# Computed volume per atom and maximum atomic spin moment of crystals of four elements

The values in the table were obtained from PBE+U calculations in VASP 6.6.1 and cover the volume per atom and maximum atomic spin moment of 17 crystals of four elements. Unlike the other columns, the mean atomic mass did not come from the calculations. It followed directly from the formula.

```
crystal	structure	volume per atom (Å³)	mean atomic mass (u)	max. spin moment of an atom (μB)
Ca2GdGaAs3	Pnma	25.1	76.0	7.02
Gd2AgRuO6	P2_1/c	13.4	61.9	6.84
La4CoAgO8	Cmmm	14.7	60.7	2.15
Fe2Ni2Bi2O9	P2_1/c	13.8	52.7	4.27
CrAgPtF6	P31c	14.0	52.1	2.96
Cs2KNiF5	P4/mbm	22.8	51.0	1.78
Ba2Co2NiO6	R-3m	14.9	49.7	2.84
Al2Fe2Bi2O9	Pbam	13.4	48.5	4.30
VTlSi2O6	C2/c	12.4	40.7	1.90
Rb2MnCuF6	Fm-3m	15.0	40.3	4.53
KNiCuO2	Cmcm	14.9	38.7	1.28
MnZn3Ni4O8	C2/m	9.9	38.4	4.59
SrVCuF7	C2	13.3	33.5	1.86
V2Mn2InO10	C2/m	12.8	32.4	3.55
Ti2ZnCoO6	P1	10.6	31.6	2.72
CaMg2Fe2O5	Cm	10.9	28.0	3.71
V2CoO3F6	C2	13.5	26.9	3.04
```

In this set, the maximum atomic spin moment was largest for Ca2GdGaAs3, with 7.02 μB, and smallest for KNiCuO2, with 1.28 μB. Comparing the maximum atomic spin moment with the mean atomic mass gave no clear pattern for the crystals in the table.

The results did not tell us which of these crystals can actually be made, and some of them have so far existed only on paper.